Mean nearest-neighbour distance and surface energy for films that contain nitrogen

For 9 films that contain nitrogen we ran PET-MAD-S 1.6 calculations in UPET 0.3.1. The table shows the resulting mean nearest-neighbour distance and surface energy.

| crystal | crystal structure | film | mean nearest-neighbour distance (Å) | surface energy (J/m²) |
|---|---|---|---|---|
| Hf4N3(100) | I4/mmm | 6.7 Å | 2.202 | 1.809 |
| Y2Sc3N5(100) | C2/m | 9.5 Å | 2.097 | 3.138 |
| Ti4NbN5(100) | I4/m | 10.2 Å | 2.031 | 1.811 |
| InAlN2(110) | I-42d | 10.0 Å | 1.918 | 1.935 |
| MgGeN2(11-20) | P3m1 | 9.6 Å | 1.851 | 1.252 |
| TaNbN2(11-20) | P-6m2 | 7.4 Å | 2.117 | 2.599 |
| ScAlN2(110) | P4/mmm | 8.7 Å | 2.066 | 1.233 |
| B6As2PN3(10-10) | P31m | 8.9 Å | 1.642 | −0.877 |
| AlBPN(010) | Cm | 7.7 Å | 1.742 | 0.833 |

The surface energy ranges from −0.877 J/m² for B6As2PN3(10-10) up to 3.138 J/m² for Y2Sc3N5(100). Crystals with a larger mean nearest-neighbour distance tend to have a higher surface energy as well, though not in every case. Not every pair follows this. For Hf4N3(100) the mean nearest-neighbour distance is 2.202 Å and the surface energy is 1.809 J/m². For Y2Sc3N5(100) they are 2.097 Å and 3.138 J/m². So the larger mean nearest-neighbour distance here comes with the lower surface energy.